For 11 crystals of space group Pmm2 we calculated the mean nearest-neighbour distance and net spin moment per atom with PBEsol, using VASP, and the results are collected in the following table.

```
crystal       mean nearest-neighbour distance (Å)  net moment per atom (μB)
Hf2NbVO8                                     2.01                      0.16
RbTiSeO                                      2.27                      0.25
Co6NiRh                                      2.44                      1.37
CoNi6Pt                                      2.45                      0.74
FeNi2Pd                                      2.50                      1.15
Mn2Co3Pt3                                    2.50                      1.32
Al8Co3Cu3Pt2                                 2.51                      0.07
Fe3CoNi4Pt4                                  2.57                      1.20
Fe2CoNi2Pt3                                  2.58                      1.28
Co2AgSn                                      2.64                      0.55
BaEuCoAgAs2                                  2.66                      1.23
```

The largest mean nearest-neighbour distance belongs to BaEuCoAgAs2 (2.66 Å). The smallest mean nearest-neighbour distance belongs to Hf2NbVO8 (2.01 Å). For these crystals, the net spin moment per atom and the mean nearest-neighbour distance seem to vary independently of each other.